Results for sheets that contain tungsten: band gap, energy above the bulk and mean nearest-neighbour distance

We ran rev-vdW-DF2 calculations in VASP 6.6.1 for 10 sheets that contain tungsten, and the table gives their band gap, energy above the bulk and mean nearest-neighbour distance.

```
crystal           form  band gap (eV)  energy above the bulk (J/m²)  mean nearest-neighbour distance (Å)
WMoS4     single layer            1.8                          0.37                                2.410
ReWO6         2 layers            0.0                          0.38                                1.818
WMoO6         3 layers            0.0                          0.31                                1.811
NbWTe2S2      2 layers            0.0                          0.48                                2.536
WMoTeS3   single layer            1.6                          0.37                                2.457
WAsBr     single layer            0.8                          0.55                                2.593
WS3       single layer            1.1                          0.31                                2.225
TaWMo2S8      2 layers            0.0                          0.42                                2.414
WO2           3 layers            1.2                          0.32                                2.051
WMoSe4    single layer            1.5                          0.37                                2.538
```

There is a tendency for the mean nearest-neighbour distance to be larger in crystals whose energy above the bulk is higher. Compare TaWMo2S8 with WMoSe4. With 0.42 J/m², TaWMo2S8 has a higher energy above the bulk than WMoSe4 (0.37 J/m²), and still its mean nearest-neighbour distance of 2.414 Å is smaller than that of WMoSe4, which is 2.538 Å. The mean nearest-neighbour distance ranges from 1.811 Å for WMoO6 up to 2.593 Å for WAsBr.